**Calculated shear modulus, elastic constant C11, elastic constant C12 and Debye temperature of crystals of two elements**

This table contains calculated shear modulus, elastic constant C11, elastic constant C12 and Debye temperature for 11 crystals of two elements. Method: revTPSS. Code: VASP 6.6.1.

```
crystal,structure,shear modulus (GPa),C11 (GPa),C12 (GPa),elastic Debye temperature (K)
InN,rock salt,104,298,117.7,499
RbF,rock salt,14,55,13.7,222
InAs,zinc blende,25,75,42.9,231
PbSe,rock salt,28,135,11.4,201
ScSb,rock salt,38,171,19.7,300
BeNi,CsCl type,105,275,158.4,649
AlNi,CsCl type,81,225,150.3,535
HfN,rock salt,164,642,105.7,503
ZrN,rock salt,154,575,103.3,665
CuI,zinc blende,14,55,38.6,172
Sn3As4,P-43m,23,61,30.8,220
```

The Debye temperature ranges from 172 K for CuI to 665 K for ZrN. Crystals with a higher shear modulus tend to have a higher Debye temperature.

The trend does not hold for PbSe relative to RbF: shear modulus 28 GPa against 14 GPa, Debye temperature 201 K against 222 K. The crystal with the higher shear modulus thus has the lower Debye temperature. For the 3 members that contain nitrogen, the mean Debye temperature is 556 K. For all other members it is 316 K.